Films with (010) faces: work function and mean nearest-neighbour distance

Listed are 9 films with (010) faces together with their work function and mean nearest-neighbour distance. The numbers come from calculations with LDA, run in CP2K 2026.2.

```
crystal         crystal structure                    film  work function (eV)  mean nearest-neighbour distance (Å)
VNi2(010)                    Immm                   8.8 Å                4.75                                 2.43
TiGe2(010)                   Fddd                   4.3 Å                4.68                                 2.58
ZrTe(010)                    Pnma                   7.5 Å                4.08                                 2.79
Ti5Al2Si3(010)                  –  9 Å, Al at the surface                4.30                                 2.46
ZrNiSi2(010)               Pmn2_1                  11.3 Å                3.74                                 2.40
NiSb2(010)                   Pnnm                   6.3 Å                4.59                                 2.49
CaZrSi2(010)                    –  8 Å, Ca at the surface                3.82                                 2.61
YSc2N3(010)                  Immm                   6.9 Å                3.66                                 2.22
TiSi(010)                    Cmmm                   4.1 Å                3.93                                 2.59
```

In this table the mean nearest-neighbour distance and the work function show no clear relation to each other.